This table lists the change in volume per atom and distance to the site's neighbours of 9 nitrogen-doped crystals that contain carbon, calculated with MACE-MPA-0 in MACE 0.3.16.

| crystal | crystal structure | defect | change in volume (%) | mean distance to neighbours (Å) |
|---|---|---|---|---|
| NbSiC2 | R3m | N-doped, cell of 28 atoms | -1.35 | 1.91 |
| MoSi3C4 | P3m1 | N-doped, cell of 32 atoms | -1.03 | 1.93 |
| Si3GeC2 | I-4m2 | N-doped, cell of 30 atoms | -0.25 | 1.95 |
| Ti2CS | P6_3/mmc | N-doped, cell of 32 atoms | -0.48 | 2.16 |
| Nb2C | CdI2 type | N-doped, cell of 27 atoms | -0.24 | 2.19 |
| SnC | P6_3mc | N-doped, cell of 48 atoms | 0.06 | 2.21 |
| Zr3TaAl2C2 | P3m1 | N-doped, cell of 32 atoms | -0.76 | 2.27 |
| TaNbC2 | R-3m | N-doped, cell of 28 atoms | -0.17 | 2.30 |
| Tl2CO | P3m1 | N-doped, cell of 36 atoms | 0.01 | 2.34 |

The largest distance to the site's neighbours in the table belongs to N-doped Tl2CO, at 2.34 Å, and the smallest distance to the site's neighbours belongs to N-doped NbSiC2, at 1.91 Å. On the whole, a larger change in volume per atom goes along with a larger distance to the site's neighbours in this table.

Compare N-doped Si3GeC2 with N-doped Zr3TaAl2C2. Although the change in volume per atom of N-doped Si3GeC2 is larger (-0.25 % against -0.76 %), its distance to the site's neighbours is smaller, at 1.95 Å against 2.27 Å. N-doped SnC and N-doped TaNbC2 also go against the trend. N-doped SnC has the larger change in volume per atom (0.06 % against -0.17 %), yet its distance to the site's neighbours is smaller (2.21 Å against 2.30 Å). For the 3 crystals that contain silicon, the mean distance to the site's neighbours comes to 1.93 Å. The remaining crystals average 2.25 Å.